# Computed work function and density of states near the Fermi level for films that contain tantalum

The table that follows reports the work function and density of states near the Fermi level of 6 films that contain tantalum, each calculated with revPBE in VASP. Before these calculations, the structures had been relaxed with LDA.

```
crystal	crystal structure	film	work function (eV)	DOS within 0.2 eV of the Fermi level (states/eV per atom)
Ta2Si(101)	I4/mcm	9.7 Å	3.862	0.799
Ta3V2N5(10-10)	–	7 Å, V at the surface	3.729	0.562
Ta3Ru2N5(10-10)	–	7 Å, Ru at the surface	4.401	0.421
Ta3Nb2N5(10-10)	–	7 Å, Nb at the surface	3.872	0.414
TaW3Si3Ge2(100)	–	12 Å, Ta at the surface	3.442	0.384
TaN(10-10)	P-62m	16.3 Å	4.283	0.227
```

The values of the work function span from 3.442 eV, found for TaW3Si3Ge2(100), to 4.401 eV, found for Ta3Ru2N5(10-10). The work function does not follow the density of states near the Fermi level in any evident way across this set.